We ran vdW-DF calculations in SIESTA for 7 crystals that contain tin. The table shows the resulting band gaps. We did not relax the structures with the same method. The relaxation was done before, with r2SCAN+rVV10. The column with mean atomic mass is not a result of the calculations. It follows directly from the formula.

\begin{tabular}{lrr}
\hline
crystal & band gap (eV) & mean atomic mass (u) \\
\hline
Sn8Se5S3 (P1) & 0.827 & 90.0 \\
Sn2Te2SeS (P3m1) & 0.000 & 100.6 \\
SnSe (Cmc2\_1) & 0.721 & 98.8 \\
GeSnPb2F8 (P4mm) & 3.688 & 63.1 \\
SnS (Cmc2\_1) & 0.963 & 75.4 \\
Ca2GeSnF8 (P4mm) & 3.957 & 35.3 \\
Sr2GeSnF8 (P4mm) & 3.894 & 43.2 \\
\hline
\end{tabular}

Here mean atomic mass and band gap follow opposite orders. Each crystal takes the mirrored place in the two lists. The band gap spans from 0.000 eV for Sn2Te2SeS to 3.957 eV for Ca2GeSnF8. Split the table into two groups. The 3 crystals that contain germanium have a mean band gap of 3.846 eV. The rest have a mean of 0.628 eV.